Given below are formation energies of 10 crystals that contain platinum, as calculated with RPA@r2SCAN using VASP. Prior to these calculations, all structures had been relaxed with r2SCAN. The mean atomic mass is given by the chemical formula alone and was not calculated.

\begin{tabular}{lrrr}
\hline
crystal & structure & mean atomic mass (u) & formation energy (eV/atom) \\
\hline
TaInPt & half-Heusler & 163.6 & -0.43 \\
TaGaPt & half-Heusler & 148.6 & -0.62 \\
PtRu & WC type & 148.1 & 0.09 \\
NbPt & CsCl type & 144.0 & -0.31 \\
PtIrSi & half-Heusler & 138.5 & -0.62 \\
TaAlPt & half-Heusler & 134.3 & -0.69 \\
TiPtSn & half-Heusler & 120.6 & -0.88 \\
NbGaPt & half-Heusler & 119.2 & -0.63 \\
Al2Pt & antifluorite & 83.0 & -0.90 \\
MnPtO2 & R-3m & 70.5 & -1.28 \\
\hline
\end{tabular}

A tendency is seen: as the formation energy rises, the mean atomic mass mostly rises with it. The trend is not followed by PtRu and TaInPt. The formation energy of PtRu is higher (0.09 eV/atom, against -0.43 eV/atom for TaInPt), while the mean atomic mass of PtRu, at 148.1 u, is lower than the 163.6 u of TaInPt.